Listed are 9 crystals that contain carbon and their densities of states near the Fermi level. The calculations used PBE and were carried out in FLEUR MaX-R8.1. The structures come from an earlier relaxation with PBEsol. The mean atomic mass is given for reference. It is derived from the formula, not computed.

| crystal | structure | DOS within 0.2 eV of the Fermi level (states/eV per atom) | mean atomic mass (u) |
|---|---|---|---|
| BAsC2 | Pmm2 | 0.01 | 27.44 |
| Zr4C3N | Pm-3m | 0.20 | 51.87 |
| Ta2C | CdI2 type | 0.23 | 124.64 |
| TiTa3C4 | Pm-3m | 0.29 | 79.85 |
| ZrNbC2 | P4/mmm | 0.31 | 52.04 |
| Hf5As4C | R-3m | 0.38 | 120.41 |
| TaNbC2 | Pmma | 0.38 | 74.47 |
| Ta3VWC5 | Imm2 | 0.45 | 83.77 |
| ZnCo2C | Heusler | 0.73 | 48.81 |

Between the mean atomic mass and the density of states near the Fermi level, this table shows no clear connection. ZnCo2C has the highest density of states near the Fermi level in the table, 0.73 states/eV per atom. The lowest density of states near the Fermi level belongs to BAsC2, at 0.01 states/eV per atom.